## Computed band gap, bulk modulus and shear modulus of crystals that contain selenium

For 6 crystals that contain selenium, the band gap, bulk modulus and shear modulus were computed with VASP 6.6.1 using PBE. The values are collected in the table below. Not all of these crystals need exist outside of calculation. Results of this kind leave open whether they can be made.

```
crystal      structure  band gap (eV)  bulk modulus (GPa)  shear modulus (GPa)
Mg4ZnSe5          C2/m          1.005                  63                39.48
Mg5HgTe4Se2       P3m1          0.650                  37                13.05
NbAu3Se2S2        Cmm2          0.429                  34                17.91
MgSn3Se4         Pm-3m          0.000                  50                28.21
CdHg3Se4         P-43m          0.000                  43                13.94
SnPb3Se2S2        Pmmm          0.000                  50                28.74
```

Splitting the table, one finds a mean band gap of 0.552 eV among the 3 crystals that contain magnesium and of 0.143 eV among the others. No clear relation between shear modulus and band gap emerges from this table.